The table lists the outward shift of the neighbours, maximum shift of a host atom and defect formation energy of 14 point defects in crystals that contain carbon, calculated with PET-OMat-S in UPET 0.3.1.

| crystal | crystal structure | defect | mean outward shift of neighbours (Å) | max. shift of a host atom (Å) | defect formation energy (eV) |
|---|---|---|---|---|---|
| ScTaC2 | R-3m | Ta vacancy, cell of 27 atoms | 0.13 | 0.144 | 9.003 |
| Si4SnC5 | I-4 | Sn-on-C antisite (next to 4 Si), cell of 40 atoms | 0.40 | 0.403 | 6.267 |
| ZrTa2C3 | Pmmn | Zr vacancy, cell of 23 atoms | 0.05 | 0.097 | 5.753 |
| HfTaC2 | R-3m | Ta vacancy, cell of 27 atoms | 0.09 | 0.094 | 5.715 |
| ZrTaC2 | P4/mmm | Ta vacancy, cell of 31 atoms | 0.11 | 0.146 | 5.442 |
| Hf4CN2 | I-4m2 | Hf vacancy (5-fold site), cell of 34 atoms | 0.08 | 0.108 | 5.016 |
| NbMoC2 | P-3m1 | Nb vacancy, cell of 35 atoms | 0.08 | 0.089 | 4.413 |
| Si6GeC5 | Cm | Ge-on-C antisite (site 2 of 5), cell of 24 atoms | 0.27 | 0.421 | 4.098 |
| ZrHfC2 | R-3m | C vacancy, cell of 27 atoms | 0.09 | 0.095 | 1.165 |
| TaNbC | P3m1 | Nb-on-Ta antisite, cell of 27 atoms | 0.01 | 0.014 | 0.205 |
| HfTiCO | R3m | Ti-on-Hf antisite, cell of 28 atoms | −0.02 | 0.024 | −0.042 |
| Si9Ge2C | P3m1 | Si-on-Ge antisite (site 2 of 2), cell of 48 atoms | −0.03 | 0.041 | −0.140 |
| TaNb2C3 | Immm | Ta-on-Nb antisite, cell of 30 atoms | −0.02 | 0.026 | −0.253 |
| Ti3CN2 | P-3m1 | N-on-C antisite, cell of 24 atoms | 0.01 | 0.011 | −1.718 |

The extremes of the defect formation energy were 9.003 eV for the Ta vacancy in ScTaC2 and −1.718 eV for the N-on-C antisite in Ti3CN2. The data showed a general tendency for the maximum shift of a host atom to be larger where the defect formation energy was higher. The comparison of the Zr vacancy in ZrTa2C3 with the Ge-on-C antisite in Si6GeC5 ran counter to this: a defect formation energy of 5.753 eV against 4.098 eV came with a maximum shift of a host atom of 0.097 Å against 0.421 Å, so the maximum shift of a host atom of the Zr vacancy in ZrTa2C3 was smaller. All defects were neutral. Defect energies were calculated with the pure elements as the source and sink of exchanged atoms.